### Computed longitudinal speed of sound and minimum optical phonon frequency of selected crystals of space group P-3m1

Listed here are 11 crystals of space group P-3m1 with their longitudinal speed of sound and minimum optical phonon frequency. The values were calculated with PET-MAD-S 1.6, using UPET. Mean atomic masses are derived from the formulae, not from the calculations.

| crystal | mean atomic mass (u) | longitudinal speed of sound (km/s) | min. optical phonon at Γ (cm⁻¹) |
|---|---|---|---|
| Ti3CN2 | 30.6 | 9.55 | 173.4 |
| Ti3WN4 | 47.9 | 8.09 | 124.1 |
| NbMo3N4 | 54.6 | 7.74 | 70.8 |
| Nb3Mo3C2N4 | 53.9 | 7.67 | 89.5 |
| Li5AgCl6 | 29.6 | 4.73 | 44.2 |
| Ge2PbS3 | 74.8 | 4.42 | -106.5 |
| YCd2Ge2 | 91.8 | 4.01 | 67.1 |
| Ge2PbSe3 | 98.2 | 3.86 | -80.9 |
| Ge2PbTe3 | 122.5 | 3.46 | -70.0 |
| Mg2CdBi2 | 115.8 | 2.76 | 52.2 |
| CsTlBr2 | 124.3 | 2.15 | 27.6 |

Crystals with a higher mean atomic mass tend to have a lower longitudinal speed of sound, although the relation is not strict. Compared with Li5AgCl6, Ti3WN4 has the higher mean atomic mass (47.9 u against 29.6 u) and yet the higher longitudinal speed of sound (8.09 km/s against 4.73 km/s). The longitudinal speed of sound decreases steadily along the series Ge2PbS3 4.42 km/s, Ge2PbSe3 3.86 km/s, Ge2PbTe3 3.46 km/s, in which one element is replaced by the next below it in its group.

Imaginary frequencies appear in the phonon table as negative values. Any such value means that the structure is unstable in its present form.